Table of distance to the site's neighbours, maximum gap near the Fermi level and change in volume per atom across yttrium-doped crystals

The following table gives calculated distance to the site's neighbours, maximum gap near the Fermi level and change in volume per atom for 7 yttrium-doped crystals. The calculations used PBE and were carried out in VASP.

\begin{tabular}{lrrrrr}
\hline
crystal & crystal structure & defect & mean distance to neighbours (Å) & max. gap near the Fermi level (eV) & change in volume (\%) \\
\hline
HfSnO4 & Cmmm & Y-doped, cell of 24 atoms & 2.2354 & 2.2 & 3.019 \\
ScSbO4 & Cmmm & Y-doped, cell of 24 atoms & 2.2217 & 1.4 & 2.922 \\
MgZnO2 & P3m1 & Y-doped, −1\% biaxial strain in the (0001) plane, cell of 36 atoms & 2.1348 & 1.6 & 1.975 \\
Sc3InN4 & I4/mmm & Y-doped, cell of 32 atoms & 2.3349 & 0.6 & 1.814 \\
Al3InN4 & Pm-3m & Y-doped, cell of 32 atoms & 2.1892 & 1.8 & 1.641 \\
BaPt2S3 & P4\_12\_12 & Y-doped, cell of 24 atoms & 3.3701 & 1.0 & -0.108 \\
LaNbO4 & I4\_1/a & Y-doped, cell of 24 atoms & 2.4174 & 4.0 & -3.228 \\
\hline
\end{tabular}

Of the crystals listed, Y-doped LaNbO4 has the largest maximum gap near the Fermi level (4.0 eV) and Y-doped Sc3InN4 has the smallest maximum gap near the Fermi level (0.6 eV). In this table, distance to the site's neighbours and maximum gap near the Fermi level show no clear relation to each other.